**Volume per atom and density of states near the Fermi level for crystals that contain sulfur**

Below are 11 crystals that contain sulfur with their volume per atom and density of states near the Fermi level. All values come from vdW-DF-cx calculations run in SIESTA.

```
crystal,volume per atom (Å³),DOS within 0.2 eV of the Fermi level (states/eV per atom)
Nb2PdS6 (C2/m),18.83,0.2
PtReS4 (P2/m),17.55,0.5
TaS2 (R-3m),18.87,0.5
SnTeS (P3m1),26.95,0.3
TaWTe2S2 (Cm),21.61,0.7
HfSnS4 (C2/m),22.37,0.1
NbPt2S6 (C2/m),18.88,0.6
CuC2S2N2 (P-1),16.67,0.3
NbS2 (R3m),18.79,0.9
WSnS4 (Cm),20.42,0.4
HfS (NiAs type),16.67,0.3
```

Among the 3 crystals that contain tin, the volume per atom averages 23.25 Å³. The other crystals average 18.48 Å³. The volume per atom varies without a clear pattern when the crystals are ordered by density of states near the Fermi level.